The table below contains 9 point defects in crystals that contain oxygen. For each of them it gives the maximum atomic spin moment and maximum gap near the Fermi level, which were calculated with PBE0@PBE using GPAW 26.7.0. The geometries were not relaxed with the method used for the values here, but with PBE.

| crystal | crystal structure | defect | max. spin moment of an atom (μB) | max. gap near the Fermi level (eV) |
|---|---|---|---|---|
| HfGeO4 | I4_1/a | Ge vacancy, cell of 23 atoms | 0.430 | 3.4 |
| ZrHfGe2O8 | I-4 | Ge vacancy (site 1 of 2), cell of 23 atoms | 0.427 | 3.4 |
| ZrHfO4 | P-4m2 | Hf vacancy, cell of 23 atoms | 0.419 | 3.2 |
| SnO2 | P4_2/mnm | N-doped, cell of 24 atoms | 0.311 | 3.1 |
| Y2TaNbO8 | C2 | Nb interstitial, cell of 25 atoms | 0.299 | 3.1 |
| Zr3HfO8 | Amm2 | 6.25% N | 0.227 | 3.2 |
| Na2CO3 | C2/m | B-doped, cell of 48 atoms | 0.174 | 4.4 |
| Si2GeO6 | C2 | B-doped, cell of 36 atoms | 0.156 | 5.2 |
| CsAlO2 | Fd-3m | Al interstitial, cell of 33 atoms | 0.133 | 2.4 |

Of all crystals in the table, B-doped Si2GeO6 has the largest maximum gap near the Fermi level (5.2 eV) and the Al interstitial in CsAlO2 the smallest (2.4 eV). In this table, the maximum atomic spin moment and the maximum gap near the Fermi level show no clear relation to each other.